### Volume per atom and density of crystals that contain lithium

Listed: 10 crystals that contain lithium, with their volume per atom and density from PET-MAD-S 1.6+D3(BJ) calculations in UPET. Unlike the other columns, the mean atomic mass is not a result of the calculations but of the formula.

| crystal | volume per atom (Å³) | density (g/cm³) | mean atomic mass (u) |
|---|---|---|---|
| LiBiTeO6 (Imma) | 15.45 | 5.25 | 49 |
| LiAg2BrCl2 (P3m1) | 20.51 | 5.04 | 62 |
| LiSbBr2F2 (Pmn2_1) | 20.74 | 4.36 | 54 |
| Li3BiS3 (R3c) | 19.27 | 4.01 | 47 |
| LiAlO2 (R-3m) | 7.82 | 3.50 | 16 |
| LiHF2 (R-3m) | 8.18 | 2.33 | 11 |
| NaLiCl2 (P4/mmm) | 19.09 | 2.19 | 25 |
| LiO (P4_2/mnm) | 9.36 | 2.03 | 11 |
| LiCl (wurtzite) | 19.95 | 1.76 | 21 |
| LiHO (P4/nmm) | 8.25 | 1.61 | 8 |

The volume per atom tends to be larger where the mean atomic mass is higher. This does not hold for LiBiTeO6 and LiCl. The mean atomic mass of LiBiTeO6, 49 u, exceeds the 21 u of LiCl, but the volume per atom of LiBiTeO6 is smaller: 15.45 Å³ against 19.95 Å³. The tendency fails for LiAlO2 and LiHO too: with 16 u against 8 u, LiAlO2 has the higher mean atomic mass, but with 7.82 Å³ against 8.25 Å³, its volume per atom is smaller than that of LiHO. The 4 crystals that contain oxygen have a mean volume per atom of 10.22 Å³, the others one of 17.96 Å³.